### Computed density of states near the Fermi level, degree of spin polarisation near the Fermi level and net spin moment per atom across crystals of space group P6/mmm

We calculated the density of states near the Fermi level, degree of spin polarisation near the Fermi level and net spin moment per atom for 6 crystals of space group P6/mmm using PBEsol in FLEUR, and the results are gathered in the table. The geometries used here come from an earlier relaxation with PBE, not with the method that produced the tabulated values.

```
crystal   DOS within 0.2 eV of the Fermi level (states/eV per atom)  degree of spin polarisation (%)  net moment per atom (μB)
CrB2                                                          0.765                               46                     0.316
CaNi5                                                         1.257                               52                     0.371
HfCo3P2                                                       0.902                               21                     0.111
HfAl2Co3                                                      0.846                               31                     0.086
LaNi5                                                         1.056                               30                     0.216
LaCo5                                                         1.669                               80                     1.157
```

As a rough rule in this set, the larger the net spin moment per atom, the higher the density of states near the Fermi level, with some pairs breaking the pattern. The trend does not hold for CrB2 compared with HfCo3P2. Although CrB2 has the larger net spin moment per atom, 0.316 μB against 0.111 μB, its density of states near the Fermi level of 0.765 states/eV per atom is lower than the 0.902 states/eV per atom of HfCo3P2.